### Band gaps for a set of crystals that contain scandium

Calculations with rSCAN in VASP 6.6.1 have given us the band gaps of 9 crystals that contain scandium, which are set out in the table below. All calculations start from structures that had previously been relaxed with LDA. The column for mean atomic mass is derived from the formulas alone and required no calculation.

| crystal | structure | mean atomic mass (u) | band gap (eV) |
|---|---|---|---|
| Li5ScTeN2 | P4/mmm | 26.14 | 0.00 |
| ScNbCo2Bi2 | R3m | 112.28 | 0.98 |
| ScAlN2 | P4/mmm | 24.99 | 1.05 |
| ScNbCo2Sb2 | R3m | 83.21 | 1.06 |
| ScInN2 | P4/mmm | 46.95 | 1.10 |
| Sc3AlInN5 | R3m | 34.67 | 1.27 |
| Sc2SeO2 | I4/mmm | 40.18 | 1.56 |
| La2ScAlO6 | P4/mmm | 44.58 | 3.41 |
| ScGa2InO6 | R3 | 39.52 | 3.70 |

Among these crystals, ScGa2InO6 has the largest band gap, at 3.70 eV, while Li5ScTeN2 has the smallest, at 0.00 eV. As far as this table shows, the band gap and the mean atomic mass vary independently of each other. For the rest of the table the mean band gap is 0.91 eV, whereas for the 3 crystals that contain oxygen it is 2.89 eV. Although the band gap of ScAlN2 (1.05 eV) is very close to that of ScNbCo2Sb2 (1.06 eV), the two differ clearly in mean atomic mass, with 24.99 u against 83.21 u.